### Mean nearest-neighbour distance, electron affinity and ionisation energy for a set of films that contain oxygen

Using GPAW with PBEsol, we calculated the mean nearest-neighbour distance, electron affinity and ionisation energy of 9 films that contain oxygen. Here are the numbers.

| crystal | crystal structure | film | mean nearest-neighbour distance (Å) | electron affinity (eV) | ionisation energy (eV) |
|---|---|---|---|---|---|
| GeSnO4(001) | P-42_1m | 6.1 Å | 1.828 | 6.5 | 7.9 |
| NiWO4(001) | P2/c | 7.4 Å | 1.843 | 6.0 | 6.3 |
| Ge2N2O(110) | Cmc2_1 | 14.8 Å | 1.796 | 4.6 | 6.6 |
| Al4GeO8(001) | C2/m | 22.7 Å | 1.801 | 4.5 | 6.7 |
| TiO2(001) | I4_1/amd | 4.8 Å | 1.920 | 4.4 | 6.2 |
| NaGeNO(100) | Pca2_1 | 11.2 Å | 1.894 | 3.3 | 5.6 |
| RbTlO(100) | P4/nmm | 12.7 Å | 2.286 | 3.0 | 3.5 |
| ZrHfO4(001) | P2_1 | 5.2 Å | 1.976 | 1.5 | 3.9 |
| La2O3(10-11) | P-3m1 | 8.9 Å | 2.278 | 1.0 | 2.4 |

Looking at the mean nearest-neighbour distance, RbTlO(100) comes out on top with 2.286 Å, and Ge2N2O(110) comes last with 1.796 Å. Crystals with a higher ionisation energy tend to have a smaller mean nearest-neighbour distance, though not in every case. The trend does not hold for GeSnO4(001) and Ge2N2O(110). The ionisation energy is 7.9 eV for GeSnO4(001) and 6.6 eV for Ge2N2O(110), while the mean nearest-neighbour distance is 1.828 Å for GeSnO4(001), which is larger than the 1.796 Å of Ge2N2O(110).